**Defect formation energy, maximum shift of a host atom, outward shift of the neighbours and maximum gap near the Fermi level for a set of indium vacancies: calculated values**

This section reports calculated defect formation energy, maximum shift of a host atom, outward shift of the neighbours and maximum gap near the Fermi level for 15 indium vacancies. All values were obtained with PBEsol as implemented in VASP 6.6.1.

```
crystal,crystal structure,defect,defect formation energy (eV),max. shift of a host atom (Å),mean outward shift of neighbours (Å),max. gap near the Fermi level (eV)
ScInO3,R32,"In vacancy, cell of 39 atoms",8.39,0.27,0.2,2.717
ScAlIn2O6,R3,"In vacancy (site 2 of 2), cell of 39 atoms",8.16,0.21,0.2,2.565
AlIn3O6,R3,"In vacancy (site 1 of 3), cell of 39 atoms",8.40,0.20,0.2,1.740
GaInO3,R3c,"In vacancy, cell of 39 atoms",8.70,0.26,0.1,1.583
ScInN2,Pmm2,"In vacancy (site 3 of 3), cell of 23 atoms",4.68,0.17,0.1,1.353
InAlN2,Cm,"In vacancy (site 1 of 3), cell of 35 atoms",6.10,0.23,0.1,0.714
Sc3InN4,R-3m,"In vacancy, cell of 31 atoms",4.87,0.10,0.1,0.871
Zn2InCuSe4,I-42m,"In vacancy, cell of 31 atoms",3.05,0.20,-0.2,0.441
In5AsP4,Cm,"In vacancy (site 4 of 5), cell of 29 atoms",4.21,0.31,-0.3,0.417
AlInAs2,P-4m2,"In vacancy, cell of 31 atoms",3.46,0.39,-0.3,0.505
Al2In3As2P3,Cm,"In vacancy (site 1 of 3), cell of 29 atoms",3.71,0.49,-0.4,0.790
Al3In2As5,Imm2,"In vacancy, cell of 29 atoms",3.38,0.49,-0.4,0.532
AlIn2As3,I-4m2,"In vacancy, cell of 29 atoms",3.35,0.50,-0.4,0.304
Al2InSb3,Imm2,"In vacancy, cell of 29 atoms",2.41,0.53,-0.4,0.661
Al3InSb4,P-43m,"In vacancy, cell of 31 atoms",2.10,0.48,-0.5,0.703
```

At the two ends of the range in defect formation energy are the In vacancy in Al3InSb4, with 2.10 eV, and the In vacancy in GaInO3, with 8.70 eV. There is a general tendency for the defect formation energy to be higher in crystals with a larger outward shift of the neighbours. Not every pair follows the trend, however. The In vacancy in Zn2InCuSe4 has a larger outward shift of the neighbours than the In vacancy in Al2In3As2P3, with -0.2 Å compared with -0.4 Å, but its defect formation energy of 3.05 eV is lower than the 3.71 eV of the In vacancy in Al2In3As2P3. The 4 crystals that contain oxygen have a mean defect formation energy of 8.41 eV, compared with 3.76 eV for the remaining ones.

The defects are neutral, and each energy is referenced to the pure elements as the source or sink of the exchanged atoms.